The table lists 16 crystals that contain oxygen with their minimum direct gaps, calculated with WC in Quantum ESPRESSO 7.5. The geometries come from an earlier relaxation with PBE. The mean atomic mass is not a result of the calculations. It follows from the formula.

| crystal | minimum direct gap (eV) | mean atomic mass (u) |
|---|---|---|
| TiO2 (P4_2/mnm) | 1.82 | 26.6 |
| GeSn3O8 (Cmmm) | 0.47 | 46.4 |
| KNaNbVO6 (Pmmm) | 0.56 | 30.2 |
| HfTi2SnO8 (Imm2) | 1.74 | 43.4 |
| SnSiO4 (P2_1) | 2.53 | 35.1 |
| Ba2YNbO6 (Fm-3m) | 2.93 | 55.2 |
| YNbO4 (Cmmm) | 2.39 | 41.0 |
| LiScAs2O7 (C2) | 3.55 | 28.5 |
| Li6IClO2 (P4/mmm) | 4.25 | 23.6 |
| SnSiO4 (R-3m) | 1.68 | 35.1 |
| ZnO (wurtzite) | 0.59 | 40.7 |
| LuScAlGaO6 (Cm) | 3.41 | 41.3 |
| Zr3HfO8 (Pmm2) | 4.17 | 48.3 |
| Ba2HfTiO6 (Amm2) | 3.14 | 59.7 |
| Ba2ZrTiO6 (Fm-3m) | 2.29 | 51.0 |
| Sr2HfTiO6 (Amm2) | 3.15 | 49.8 |

- The minimum direct gap ranges from 0.47 eV for GeSn3O8 to 4.25 eV for Li6IClO2.
- No clear link between mean atomic mass and minimum direct gap can be seen in these values.
- With mean atomic masses of 40.7 u and 41.3 u, ZnO and LuScAlGaO6 are almost equal in this respect. Their minimum direct gaps, 0.59 eV and 3.41 eV, are not.